Below are 14 films that contain titanium with their work function and density of states near the Fermi level, all computed with PBE using SIESTA. Before the property calculations, each structure was relaxed with PBEsol.

| crystal | crystal structure | film | work function (eV) | DOS within 0.2 eV of the Fermi level (states/eV per atom) |
|---|---|---|---|---|
| TiNiSi(010) | Pnma | 5.4 Å | 4.2 | 1.27 |
| ZrTi(100) | Pmmn | 10.7 Å | 2.6 | 1.26 |
| HfTiSi(001) | Cmcm | 10.7 Å | 3.5 | 1.17 |
| HfTi3(100) | Imm2 | 7.5 Å | 2.6 | 1.11 |
| Ti2Si3Ge(110) | C222_1 | 6.0 Å | 4.5 | 0.78 |
| TiNbGe2(010) | Cmmm | 7.0 Å | 3.7 | 0.77 |
| Ti2CO(10-10) | R-3m | 4.3 Å | 3.7 | 0.68 |
| TiMoN2(11-20) | P-6m2 | 7.1 Å | 3.6 | 0.64 |
| TiVSi3Ge(100) | C2 | 8.2 Å | 4.1 | 0.63 |
| Ti2IrRuSi4(100) | – | 8 Å, Ru at the surface | 4.5 | 0.59 |
| TiSiGe(001) | P2/c | 9.0 Å | 4.5 | 0.56 |
| Ti5VC6(010) | C2/m | 9.0 Å | 3.3 | 0.43 |
| TiNbCN(110) | P4/mmm | 6.5 Å | 3.1 | 0.39 |
| Hf5TiC6(100) | C2/m | 14.5 Å | 3.1 | 0.25 |

The table shows no clear relation between density of states near the Fermi level and work function. Crystals that contain carbon (4 in the table) average 0.44 states/eV per atom in density of states near the Fermi level, while the others average 0.88 states/eV per atom.